### Calculated net spin moment per atom and formation energy of crystals of four elements

Calculations with PBEsol in VASP 6.6.1 yield the net spin moment per atom and formation energy of 8 crystals of four elements, which the table collects. Mean atomic masses are given by the formula of each crystal and are not calculated results.

\begin{tabular}{lrrr}
\hline
crystal & net moment per atom (μB) & mean atomic mass (u) & formation energy (eV/atom) \\
\hline
Al2Co2NiAg (P-4m2) & 0.495 & 56.4 & 0.3275 \\
TiCrCuTe4 (Ima2) & 0.417 & 96.3 & -0.3441 \\
KHf2FeO6 (Pmmm) & 0.375 & 54.8 & -2.6067 \\
CaCo2AsP (I4mm) & 0.224 & 52.8 & -0.7984 \\
CrInAsO6 (P312) & 0.222 & 37.5 & -1.4027 \\
AlGaOs4O8 (F-43m) & 0.186 & 70.4 & -0.7123 \\
Sc2TiInO6 (R3) & 0.096 & 34.9 & -2.9276 \\
ZnCdCuO3 (P3m1) & 0.084 & 48.2 & -0.9337 \\
\hline
\end{tabular}

The formation energy and the mean atomic mass mostly rise together: crystals with a higher formation energy usually show a higher mean atomic mass. Compare ZnCdCuO3 and KHf2FeO6: the first has the higher formation energy, -0.9337 eV/atom against -2.6067 eV/atom, but its mean atomic mass is lower, 48.2 u against 54.8 u. Of the crystals in the table, Al2Co2NiAg has the highest formation energy, 0.3275 eV/atom, and Sc2TiInO6 the lowest formation energy, -2.9276 eV/atom.